## Numerical experiment: density of states near the Fermi level and Fermi velocity of elemental crystals

Recorded below are the density of states near the Fermi level and Fermi velocity of 16 elemental crystals. Every value was calculated with LDA using Elk 10.4.9. Before these calculations, all structures were relaxed with PBE.

| crystal | structure | DOS within 0.2 eV of the Fermi level (states/eV per atom) | mean Fermi velocity (×10⁵ m/s) |
|---|---|---|---|
| Sc | hcp | 2.038 | 2.3 |
| Ni | bcc | 1.876 | 2.4 |
| Ti | fcc | 1.765 | 3.4 |
| Nb | fcc | 1.553 | 4.9 |
| Nb | bcc | 1.534 | 5.5 |
| Ca | I4/mmm | 1.463 | 2.9 |
| Co | fcc | 1.217 | 3.6 |
| Sr | bcc | 1.193 | 2.7 |
| Ru | fcc | 1.099 | 6.7 |
| Hf | hcp | 0.843 | 3.4 |
| K | bcc | 0.752 | 8.3 |
| Sb | fcc | 0.728 | 13.2 |
| Na | I4/mmm | 0.460 | 10.7 |
| Ga | fcc | 0.422 | 14.8 |
| Au | fcc | 0.299 | 13.0 |
| Ag | hcp | 0.294 | 13.1 |

Sorting the table by density of states near the Fermi level shows the Fermi velocity decreasing for the most part. An exception is Nb (fcc): its density of states near the Fermi level is higher than that of Sr (1.553 states/eV per atom against 1.193 states/eV per atom), yet its Fermi velocity is higher (4.9 ×10⁵ m/s against 2.7 ×10⁵ m/s). No crystal in the table exceeds Sc in density of states near the Fermi level (2.038 states/eV per atom), and none falls below Ag (0.294 states/eV per atom).